The table below lists the calculated minimum direct gap, density and volume per atom of 16 crystals that contain silver, obtained with PBEsol in VASP. The mean atomic mass is included for reference. It follows from the formula and is not an outcome of the calculations.

```
crystal	structure	minimum direct gap (eV)	mean atomic mass (u)	density (g/cm³)	volume per atom (Å³)
Li3AgH8N4	I-4	2.1	12	2.43	8.244
Li3AgF4	R-3m	2.4	26	4.53	9.385
AgSnBO4	I-4	0.9	43	5.42	13.195
KAgO2	P2_1/c	0.8	45	4.94	15.036
Ag3SeNO3	R3c	0.7	58	6.57	14.669
HfAg2MoO6	R-3	1.0	59	8.14	11.951
AgAsS2	R-3	1.2	62	5.00	20.485
SrAgSCl	P4/nmm	1.2	66	4.96	22.006
K5AgTe3	P-62m	1.2	76	2.97	42.569
KAgBr2	P-3m1	2.2	77	4.53	28.098
InAgPBr	I2_12_12_1	0.5	83	5.02	27.596
BaAg2S2	I4/mmm	1.0	83	6.43	21.561
NaAg2IBr2	P3m1	1.2	88	5.70	25.517
Ag5BiS4	Cmc2_1	0.5	88	7.23	20.132
CuAgI2	P3m1	1.0	106	5.97	29.553
SrAg2Te2	P-3m1	0.8	112	6.62	28.038
```

The largest volume per atom in the table belongs to K5AgTe3 (42.569 Å³), and the smallest to Li3AgH8N4 (8.244 Å³). The mean atomic mass and the volume per atom tend to rise together, with a higher mean atomic mass generally accompanied by a larger volume per atom. Not every crystal follows this pattern. Compare NaAg2IBr2 and K5AgTe3, whose mean atomic mass values are 88 u and 76 u, respectively. Although the mean atomic mass of NaAg2IBr2 is higher, its volume per atom (25.517 Å³) is smaller than that of K5AgTe3 (42.569 Å³). Compare K5AgTe3 (mean atomic mass 76 u, volume per atom 42.569 Å³) with KAgBr2 (mean atomic mass 77 u, volume per atom 28.098 Å³): nearly equal in mean atomic mass, yet clearly apart in volume per atom. Taken as a group, the 4 crystals that contain oxygen show a mean volume per atom of 13.713 Å³. For the remaining crystals the mean is 23.599 Å³.

These calculations cannot show whether all of the crystals here can be made, and a few of them exist only on paper so far.